### Data memo: density, volume per atom and band gap of crystals of space group I-4m2 that contain arsenic

Below are calculated values of density, volume per atom and band gap for 14 crystals of space group I-4m2 that contain arsenic. All calculations used PBE in VASP 6.6.1.

\begin{tabular}{lrrr}
\hline
crystal & density (g/cm³) & volume per atom (Å³) & band gap (eV) \\
\hline
GaB2As3 & 5.2 & 16.9 & 0.50 \\
Al3In2As5 & 4.4 & 25.7 & 0.69 \\
Ga5Sb2As3 & 5.2 & 26.1 & 0.00 \\
Ga2InAs3 & 5.2 & 25.6 & 0.00 \\
Al3AsN2 & 3.6 & 14.0 & 0.00 \\
Ga3AsP2 & 4.4 & 21.8 & 1.05 \\
Ga2BAs3 & 5.1 & 20.2 & 0.46 \\
AlGa2As3 & 4.6 & 23.7 & 0.64 \\
Ga3As2P & 4.7 & 22.8 & 0.58 \\
Ga3As2N & 5.4 & 19.1 & 0.00 \\
InAs & 5.3 & 29.6 & 0.00 \\
Ga3In2As5 & 5.2 & 26.0 & 0.00 \\
AlIn2As3 & 4.9 & 27.4 & 0.11 \\
Al2GaAs3 & 4.1 & 23.6 & 1.11 \\
\hline
\end{tabular}

As a rule, the band gap is smaller for the crystals whose density is higher. Compare GaB2As3 and Al3AsN2. The density is 5.2 g/cm³ for GaB2As3 and 3.6 g/cm³ for Al3AsN2, and the band gap is 0.50 eV for GaB2As3 and 0.00 eV for Al3AsN2. The crystal with the higher density thus has the larger band gap, against the tendency.

The density ranges from 3.6 g/cm³ for Al3AsN2 to 5.4 g/cm³ for Ga3As2N. For the 5 crystals that contain aluminium, the mean density is 4.3 g/cm³, compared with 5.1 g/cm³ for the others.